In VASP 6.6.1, we ran HSE03 calculations on 11 crystals that contain silicon. The table holds the resulting minimum direct gaps. For the structure relaxation, PBE was used, which is not the method behind the values shown here. You do not need a calculation for the mean atomic mass: it is determined by the formula alone.

| crystal | structure | minimum direct gap (eV) | mean atomic mass (u) |
|---|---|---|---|
| MgV2SiO8 | Amm2 | 2.04 | 23.52 |
| Cu2SiO3 | Cmc2_1 | 2.78 | 33.86 |
| TiSi2O6 | C2 | 5.61 | 22.23 |
| Si2GeN4 | P2_1/m | 4.92 | 26.40 |
| SiGeO4 | P2 | 5.82 | 27.45 |
| MgSiSb2 | Pna2_1 | 1.39 | 73.98 |
| ZrSi2O6 | C2 | 6.76 | 27.04 |
| Si3Ge | P-4m2 | 1.12 | 39.22 |
| Si2GeSn3 | P3m1 | 0.32 | 80.82 |
| ZrSiO4 | Cmmm | 2.74 | 30.55 |
| SiO2 | P3_221 | 7.53 | 20.03 |

The minimum direct gap ranges from 0.32 eV for Si2GeSn3 to 7.53 eV for SiO2. Crystals with a larger minimum direct gap tend to have a lower mean atomic mass.

SiGeO4 and MgV2SiO8 go against this tendency. The minimum direct gap is 5.82 eV for SiGeO4 and 2.04 eV for MgV2SiO8, so it is larger for SiGeO4, but the mean atomic mass of SiGeO4 is higher: 27.45 u compared with 23.52 u. On average, the minimum direct gap is 4.75 eV for the 7 crystals that contain oxygen. For the remaining crystals it is 1.94 eV.